Table of computed band gaps for crystals that contain calcium

For 11 crystals that contain calcium, the band gaps given here were obtained from calculations with HSE06@PBE, performed in GPAW 26.7.0. The atomic positions and cell shapes were taken from earlier relaxations carried out with r2SCAN. Of the quantities listed, the mean atomic mass alone is taken from the formula and not from the calculations.

```
crystal            mean atomic mass (u)  band gap (eV)
CaAlInTe2S2 (C2)                  71.60            3.1
CaMg2CdSe4 (Cm)                   64.62            2.8
CaZr2PbO6 (Pmm2)                  52.57            4.7
Ca2ZrHfO6 (Fm-3m)                 44.59            5.4
Ba2CaB2O6 (R-3m)                  39.30            6.0
CaCl2 (fluorite)                  36.99            6.4
Ca2ZnN2 (I4/mmm)                  34.71            1.8
Ca4P2O (I4/mmm)                   34.04            2.2
CaMgNCl (I-4m2)                   28.46            2.5
Ca3AsPO8 (R3m)                    27.24            6.5
CaMgNF (I-4m2)                    24.35            2.0
```

Among the crystals in the table, Ca3AsPO8 has the largest band gap, at 6.5 eV, and Ca2ZnN2 has the smallest band gap, at 1.8 eV. In the present set, the band gap offers no clear indication of the mean atomic mass. Taken as a group, the 3 crystals that contain nitrogen reach a mean band gap of 2.1 eV. The mean for the rest of the table is 4.6 eV.